**Results for crystals that contain calcium: shear modulus, bulk modulus, mean nearest-neighbour distance and minimum optical phonon frequency**

Below are shear modulus, bulk modulus, mean nearest-neighbour distance and minimum optical phonon frequency of 8 crystals that contain calcium. All values come from PET-OMat-S calculations run in UPET.

| crystal | structure | shear modulus (GPa) | bulk modulus (GPa) | mean nearest-neighbour distance (Å) | min. optical phonon at Γ (cm⁻¹) |
|---|---|---|---|---|---|
| CaHfMn4Si4 | C2/m | 69.1 | 134 | 2.4509 | 93.3 |
| CaHfNi4Si4 | C2/m | 63.0 | 141 | 2.4004 | 100.5 |
| Ca6BiSbN2 | Fm-3m | 47.8 | 55 | 2.6508 | 77.3 |
| CaGa2 | cubic Laves | 36.9 | 42 | 2.9880 | 91.5 |
| CaZnNiP2 | I-4m2 | 28.2 | 72 | 2.5163 | 28.6 |
| CaTiCuH6 | F-43m | 24.3 | 59 | 1.8827 | -280.9 |
| Ca4NbSbS8 | C2/m | 19.1 | 40 | 2.5792 | -123.0 |
| CaGeP2 | P3m1 | 6.5 | 39 | 2.4233 | 50.0 |

Where the bulk modulus is higher, the shear modulus is higher in most cases. The comparison between CaZnNiP2 and Ca6BiSbN2 breaks the pattern. The bulk modulus is 72 GPa for CaZnNiP2 and 55 GPa for Ca6BiSbN2, but the shear modulus of CaZnNiP2, 28.2 GPa, is lower than the 47.8 GPa found for Ca6BiSbN2. CaHfNi4Si4 has the highest bulk modulus (141 GPa), CaGeP2 the lowest (39 GPa). Any frequency listed below zero is imaginary, which means this form of the structure is not stable.